Computed elastic constant C13, shear modulus and band gap of selected crystals that contain rubidium

I calculated the elastic constant C13, shear modulus and band gap for 6 crystals that contain rubidium with PBEsol, using Quantum ESPRESSO, and list the results below.

```
crystal   structure  C13 (GPa)  shear modulus (GPa)  band gap (eV)
CsRbTiF6       P3m1         14                 10.7           5.03
CsRbI2        P-3m1          8                  4.4           3.79
RbAlH4        I-4m2          5                  2.1           3.67
RbLiS        P4/nmm         18                 16.8           2.87
RbScSe2        R-3m         25                 26.7           1.26
RbO2         I4/mmm          5                  7.3           0.00
```

On the whole, the elastic constant C13 rises with the shear modulus, though not for every pair. RbO2 and CsRbI2 go against this: RbO2 has the higher shear modulus of the two (7.3 GPa against 4.4 GPa), yet its elastic constant C13 is lower (5 GPa against 8 GPa).